# Results for crystals that contain calcium: mean nearest-neighbour distance and density

For 9 crystals that contain calcium, the mean nearest-neighbour distance and density were calculated with PET-OMAD-S, using UPET. The results are collected in the following table. The mean atomic mass was not a result of the calculations. It followed directly from the formula.

```
crystal      structure  mean nearest-neighbour distance (Å)  mean atomic mass (u)  density (g/cm³)
CsCaBr3       P6_3/mmc                               3.0516                  82.5            3.790
Ca3La       Cu3Au type                               3.8210                  64.8            2.727
Ca2Li2SbAs        Pmm2                               2.7132                  48.5            3.539
Ca2SeS           P-6m2                               2.8081                  47.8            2.721
CaZnO2          P4/mmm                               2.2559                  34.4            4.887
CaZnO2            Pmmn                               2.1616                  34.4            4.958
CaClF         P6_3/mmc                               2.4998                  31.5            2.954
CaMg2S3          P-3m1                               2.6379                  30.8            2.702
CaC2          P4_2/mnm                               1.6596                  21.4            2.103
```

In most cases, a crystal with a larger mean nearest-neighbour distance than another also had a higher mean atomic mass. An exception was found in CaMg2S3 and CaZnO2 (Pmmn). Although the mean nearest-neighbour distance was larger for CaMg2S3 (2.6379 Å) than for CaZnO2 (Pmmn) (2.1616 Å), the mean atomic mass of CaMg2S3 was lower: 30.8 u against 34.4 u. Of all the crystals listed, Ca3La had the largest mean nearest-neighbour distance and CaC2 the smallest.